## A comparison of band gap, electron affinity and ionisation energy across films that contain aluminium

Calculations with PBEsol+D3 in SIESTA provide the band gap, electron affinity and ionisation energy of the 14 films that contain aluminium shown in the table below. The geometries were not optimised in this step, having previously been relaxed with PBEsol.

```
crystal,crystal structure,film,band gap (eV),electron affinity (eV),ionisation energy (eV)
Al2O3(11-20),R-3c,7.2 Å,3.16,3.8,7.0
AlInO3(11-20),R3c,10.3 Å,1.85,4.8,6.7
LiAlO2(001),P4_12_12,14.1 Å,3.89,2.5,6.4
LiAlS2(11-20),P3m1,7.5 Å,2.63,3.4,6.0
Al4GaP5(11-20),R3m,3.9 Å,2.12,3.7,5.8
GaAlN2(11-20),P3m1,4.7 Å,1.64,3.8,5.5
AlB2N3(100),I-4m2,8.1 Å,1.48,3.9,5.4
AlIn3P4(11-20),P3m1,8.1 Å,1.78,3.6,5.4
Al5As4P(010),Cm,8.0 Å,1.10,4.2,5.3
AlGa2As2P(11-20),P3m1,7.9 Å,1.06,4.1,5.2
AlGaAg2As2I2(100),C2,6.1 Å,1.24,3.5,4.7
Al3Ga2Sb4As(11-20),R3m,8.6 Å,0.71,4.0,4.7
AlGaInSb3(100),Imm2,11.1 Å,0.50,4.0,4.5
NaLiAl2Se4(010),C222_1,9.6 Å,1.14,3.3,4.4
```

The ionisation energy and the band gap rise together in most cases, though not in every pair of crystals. Al3Ga2Sb4As(11-20) departs from this trend. Its ionisation energy is higher than that of NaLiAl2Se4(010) (4.7 eV against 4.4 eV), yet its band gap is smaller (0.71 eV against 1.14 eV).